**Computed volume per atom and formation energy for crystals that contain iron**

Listed below are the volume per atom and formation energy of 9 crystals that contain iron, as calculated with r2SCAN in the unnamed plane-wave code. The mean atomic mass is not a result of the calculations. It follows directly from the chemical formula.

| crystal | structure | volume per atom (Å³) | mean atomic mass (u) | formation energy (eV/atom) |
|---|---|---|---|---|
| Al8FeRuOs2 | Pm | 13.77 | 62.77 | -0.467 |
| Ti2MnFeO6 | R3 | 10.46 | 30.25 | -2.660 |
| In5Fe6Pb | Immm | 18.80 | 93.03 | 0.101 |
| Fe3OsB8 | Amm2 | 8.00 | 37.02 | -0.133 |
| FeRu2Pb | Heusler | 15.50 | 116.30 | 0.262 |
| FeNi3Si8 | Cmmm | 12.77 | 38.05 | -0.359 |
| Li4Mn3FeAs4O16 | Pm | 11.43 | 28.72 | -1.805 |
| Ta4FeTe4Se4 | F-43m | 25.15 | 123.53 | -0.584 |
| FeCoSi4 | Imma | 12.62 | 37.85 | -0.242 |

Sorting by mean atomic mass brings out a trend: the volume per atom is mostly larger where the mean atomic mass is higher, even if not in every case. Against this tendency, Fe3OsB8 has a higher mean atomic mass than Li4Mn3FeAs4O16 (37.02 u against 28.72 u) but a smaller volume per atom (8.00 Å³ against 11.43 Å³).